**Computed effective hole mass, minimum optical phonon frequency and density for crystals of space group R3m**

In VASP 6.6.1, with PBEsol, the effective hole mass, minimum optical phonon frequency and density were calculated for 6 crystals of space group R3m, and the table reports the results.

| crystal | hole mass (mₑ) | min. optical phonon at Γ (cm⁻¹) | density (g/cm³) |
|---|---|---|---|
| ZrSnO3 | 0.88 | 136.21 | 5.9 |
| YGaN2 | 2.21 | 96.08 | 5.3 |
| Al2GaIn2P5 | 0.24 | 43.32 | 3.8 |
| Ga5As2P3 | 0.16 | 51.76 | 4.7 |
| LiAlTe2 | 0.46 | 35.71 | 4.1 |
| MgZn4SeS4 | 0.40 | 39.17 | 4.0 |

Where the density is higher, the minimum optical phonon frequency is usually higher too. Compare LiAlTe2 and Al2GaIn2P5. Although the density of LiAlTe2 is higher (4.1 g/cm³ against 3.8 g/cm³), its minimum optical phonon frequency (35.71 cm⁻¹) is lower than the 43.32 cm⁻¹ of Al2GaIn2P5. The highest density in the table belongs to ZrSnO3 (5.9 g/cm³), the lowest to Al2GaIn2P5 (3.8 g/cm³).